**Calculated values of formation energies across crystals of space group I4/mmm that contain cobalt**

Using r2SCAN as implemented in GPAW 26.7.0, we computed the formation energies of 7 crystals of space group I4/mmm that contain cobalt. The table below summarizes these values. No calculation is needed for the mean atomic mass, which follows from the formula of each crystal.

| crystal | mean atomic mass (u) | formation energy (eV/atom) |
|---|---|---|
| Fe12CoNiPt2 | 73.62 | -0.1300 |
| CoGe2 | 68.06 | 0.3595 |
| Co5Ni4 | 58.83 | -0.0164 |
| Mn3GaCo4 | 58.78 | -0.1784 |
| AlGa2Co3 | 57.20 | -0.2971 |
| Co2NiSi6 | 38.34 | -0.4122 |
| CoNi2Si6 | 38.31 | -0.3989 |

- Crystals with a higher formation energy tend to have a higher mean atomic mass as well.
- The trend does not hold for CoGe2 and Fe12CoNiPt2. Although the formation energy of CoGe2, 0.3595 eV/atom, is higher than that of Fe12CoNiPt2, -0.1300 eV/atom, its mean atomic mass is lower, at 68.06 u against 73.62 u.
- Among these crystals, CoGe2 has the highest formation energy at 0.3595 eV/atom, while Co2NiSi6 has the lowest at -0.4122 eV/atom.